The following table presents calculated values of the formation energy and density for 12 crystals that contain silicon. The calculations were performed in VASP with r2SCAN. The mean atomic mass listed in the table is not a result of the calculations but follows directly from the chemical formula.

| crystal | structure | mean atomic mass (u) | formation energy (eV/atom) | density (g/cm³) |
|---|---|---|---|---|
| Hf2SiC | Pmmn | 99 | -0.75 | 10.55 |
| Si5Sn3Pb6 | R3m | 124 | 0.32 | 6.49 |
| Pd2Pt4Si2Ge | Immm | 125 | -0.65 | 13.09 |
| Si2Ge3Sn3 | P3m1 | 79 | 0.15 | 4.94 |
| Cd2SiSnAs4 | Ama2 | 84 | -0.16 | 5.31 |
| CoPdSi4 | R-3m | 46 | -0.29 | 5.47 |
| Si5Ge5Pb2 | P3m1 | 76 | 0.18 | 5.24 |
| Si6Ge5Sn | P3m1 | 54 | 0.06 | 4.02 |
| ZrNiRuSi2 | I-4m2 | 61 | -0.83 | 7.05 |
| ZrTiSiGe | Pmm2 | 60 | -0.52 | 5.81 |
| TaPt7Si8 | Pm | 111 | -0.63 | 12.05 |
| Ca2Si | antifluorite | 36 | -0.54 | 1.95 |

The density ranges from 1.95 g/cm³ for Ca2Si to 13.09 g/cm³ for Pd2Pt4Si2Ge. In most cases, a higher density is accompanied by a higher mean atomic mass. CoPdSi4 departs from this tendency: its density is higher than that of Si2Ge3Sn3 (5.47 g/cm³ against 4.94 g/cm³), yet its mean atomic mass is lower (46 u against 79 u). Despite having heavier atoms, Si2Ge3Sn3 is less dense than CoPdSi4. Density being the ratio of mean atomic mass to volume per atom, the explanation lies in the volumes: each atom of Si2Ge3Sn3 takes up 26.5 Å³, while each atom of CoPdSi4 takes up 14.1 Å³. These results do not indicate whether all of the crystals can be made. Some of them remain purely theoretical.